## Densities of states near the Fermi level of crystals that contain palladium

The table below holds 15 crystals that contain palladium. Its columns give the densities of states near the Fermi level. The values come from calculations with LDA in SIESTA 5.4.2. Structure relaxation was done separately, with PBEsol. Note the difference in origin: the mean atomic mass is set by the formula, while the other values are calculated.

```
crystal,structure,DOS within 0.2 eV of the Fermi level (states/eV per atom),mean atomic mass (u)
NiPdSi4,R-3m,0.331,46
FePdB,Ima2,0.704,58
Fe5Co4Pd,P4/mmm,0.810,62
PdCu3N,Pm-3m,0.091,62
FeCo3Ni3Pd,P-4m2,1.157,64
Ni7Pd,P2/m,1.697,65
Co3Pd,Cmmm,1.186,71
TiPdGe,P4/nmm,0.791,76
TiNiPd2Ge2,P-6m2,0.698,77
Mn2NiPdSb2,R3m,0.254,86
Pd2Ge,P6_3/mmc,0.518,95
PdPt2IrSi4,Pm,0.238,100
MnNi2Pd2Pt3,Cmmm,1.440,121
In2AgAuPd2,P3m1,0.381,125
PdPtTe4,C2/m,0.449,135
```

For these crystals, the density of states near the Fermi level and the mean atomic mass appear unrelated.